Survey of longitudinal speed of sound, elastic constant C13 and elastic constant C33 in crystals that contain oxygen

This table collects the longitudinal speed of sound, elastic constant C13 and elastic constant C33 of 9 crystals that contain oxygen. The values come from MACE-MPA-0 calculations carried out in MACE 0.3.16.

\begin{tabular}{lrrrr}
\hline
crystal & structure & longitudinal speed of sound (km/s) & C13 (GPa) & C33 (GPa) \\
\hline
Y4P2O3 & P-6m2 & 5.8 & 72.2 & 180 \\
SrO2 & I4/mmm & 5.5 & 48.7 & 142 \\
Mg4ZnO5 & I4/m & 8.4 & 102.2 & 258 \\
Li2TaSbO6 & R3 & 6.3 & 83.1 & 254 \\
LiAlSn2O6 & R3 & 6.6 & 75.2 & 250 \\
AgPbBO4 & I-4 & 3.7 & 65.7 & 60 \\
TiO2 & I4\_1/amd & 8.2 & 137.1 & 191 \\
Ga2O3 & R-3c & 7.0 & 114.4 & 302 \\
Ga2InCuO4 & P-6m2 & 5.6 & 53.9 & 319 \\
\hline
\end{tabular}

The elastic constant C13 and the longitudinal speed of sound broadly increase together across the table. An exception is Li2TaSbO6. With a higher elastic constant C13 than LiAlSn2O6 (83.1 GPa and 75.2 GPa), it has the lower longitudinal speed of sound (6.3 km/s and 6.6 km/s). TiO2 shows the highest elastic constant C13 of the set, 137.1 GPa, and SrO2 the lowest, 48.7 GPa.